Maximum shift of a host atom and defect formation energy across point defects in crystals that contain oxygen

UPET 0.3.1 calculations with PET-OMat-S gave the maximum shift of a host atom and defect formation energy of the 17 point defects in crystals that contain oxygen set out in the table.

| crystal | crystal structure | defect | max. shift of a host atom (Å) | defect formation energy (eV) |
|---|---|---|---|---|
| Al3GaO6 | Pm | H interstitial, cell of 31 atoms | 0.49 | 1.75 |
| InCu7O4 | P2/m | H interstitial, cell of 25 atoms | 1.21 | 0.42 |
| RuO2 | P4_2/mnm | H interstitial, cell of 25 atoms | 0.25 | -0.02 |
| ScAlMgO4 | R3m | Mg interstitial, +0.5% biaxial strain in the (0001) plane, cell of 29 atoms | 0.38 | 4.54 |
| TiSiO4 | I-4m2 | Si-on-Ti antisite, −1.5% biaxial strain in the (001) plane, cell of 24 atoms | 0.17 | 1.07 |
| MgZnO2 | P3m1 | Zn-on-Mg antisite, −1.5% biaxial strain in the (0001) plane, cell of 36 atoms | 0.02 | 2.36 |
| ScIn3O6 | R3 | Sc-on-In antisite (site 2 of 3), cell of 30 atoms | 0.07 | -4.89 |
| LiAg3O2 | Ibam | Li-on-Ag antisite (8-fold site), cell of 24 atoms | 0.23 | -2.15 |
| AlSi2O6 | C222 | H interstitial, cell of 37 atoms | 0.34 | -1.43 |
| AlInO3 | C2/m | Al-on-In antisite, cell of 30 atoms | 0.25 | -3.02 |
| Na2TaZnO4 | P-6m2 | Na-on-Zn antisite, cell of 32 atoms | 0.17 | -1.57 |
| Ba2ZrTiO6 | Fm-3m | Ti vacancy, cell of 39 atoms | 0.12 | 14.76 |
| SrTiO3 | I4/mcm | Ti vacancy, cell of 39 atoms | 0.18 | 14.39 |
| LaAlO3 | Cmcm | Al vacancy (site 1 of 2), cell of 29 atoms | 0.25 | 11.65 |
| ScAlCu2O4 | P2/m | Al vacancy, cell of 31 atoms | 0.39 | 7.94 |
| MgO | wurtzite | O vacancy, cell of 35 atoms | 0.02 | 0.93 |
| Hf6O | P-31c | H interstitial, cell of 43 atoms | 0.03 | -0.41 |

Defect formation energy and maximum shift of a host atom do not appear to be connected in any clear way across these crystals.

The defects are neutral, and their energies are for atoms exchanged with the pure elements.